Listed below are 17 crystals of space group Immm that contain silicon together with their volume per atom and formation energy. The values come from PBE calculations performed in GPAW 26.7.0. The mean atomic mass requires no calculation beyond the chemical formula of each crystal.

```
crystal	volume per atom (Å³)	mean atomic mass (u)	formation energy (eV/atom)
WSiGe2O8	9.9	40	-1.793
CoIr2Si6	14.7	68	-0.462
TiSi2SnO8	9.8	29	-2.321
CoPd2Si6	15.1	49	-0.291
CoPt2Si6	15.2	69	-0.439
TiTaSi2	15.3	71	-0.397
Co2NiSi6	13.0	38	-0.450
HfSi2SnO8	10.4	40	-2.382
HfSiGe2O8	10.2	40	-2.193
HfSi3O8	9.4	33	-2.599
Ti3SiO8	10.0	25	-2.840
ZrNbSi2	17.0	60	-0.456
Nb2MoSi6	14.4	50	-0.467
Ta2MoSi6	14.4	70	-0.424
WMo3Si8	13.6	58	-0.449
SiSn3S8	22.8	53	-0.201
Co2IrSi6	13.8	53	-0.453
```

The volumes per atom and formation energies broadly follow each other: where the volume per atom is larger, the formation energy is mostly higher too. The trend does not hold for ZrNbSi2 and Ta2MoSi6. Although the volume per atom of ZrNbSi2 is larger (17.0 Å³ compared with 14.4 Å³), its formation energy of -0.456 eV/atom is lower than the -0.424 eV/atom of Ta2MoSi6. The 6 crystals that contain oxygen have a mean formation energy of -2.355 eV/atom, compared with -0.408 eV/atom for the others.